# Computed volume per atom and density across crystals that contain arsenic

Here we look at 11 crystals that contain arsenic. Their volume per atom and density were calculated in VASP with PBEsol, and the table below shows the results. Keep in mind that the mean atomic mass needs no calculation at all: the formula alone determines it.

| crystal | structure | volume per atom (Å³) | mean atomic mass (u) | density (g/cm³) |
|---|---|---|---|---|
| InTlAs2 | P4/mmm | 24.23 | 117 | 8.036 |
| TbSnAs | P-6m2 | 24.42 | 118 | 7.990 |
| La2AsN | P4/mmm | 23.78 | 92 | 6.403 |
| GaSbAsN | R3m | 19.60 | 70 | 5.938 |
| Zn2Sn2SbAs3 | C2 | 26.50 | 89 | 5.598 |
| AlGa4InAs6 | P3m1 | 23.60 | 73 | 5.102 |
| Ga5As4P | I-4m2 | 22.14 | 68 | 5.096 |
| Cu2SiGeAs2S2 | R3m | 19.26 | 55 | 4.761 |
| AlGa2AsP2 | Cm | 21.03 | 51 | 3.992 |
| LiInAsCl | R3m | 25.87 | 58 | 3.725 |
| Ca6As2Br3Cl3 | Pmmm | 27.58 | 53 | 3.167 |

On the whole, the density rises along with the mean atomic mass: where the mean atomic mass is higher, the density is usually higher too. Contrary to this tendency, TbSnAs has a higher mean atomic mass than InTlAs2 (118 u against 117 u), while its density is lower (7.990 g/cm³ against 8.036 g/cm³). The density ranges from 3.167 g/cm³ for Ca6As2Br3Cl3 up to 8.036 g/cm³ for InTlAs2.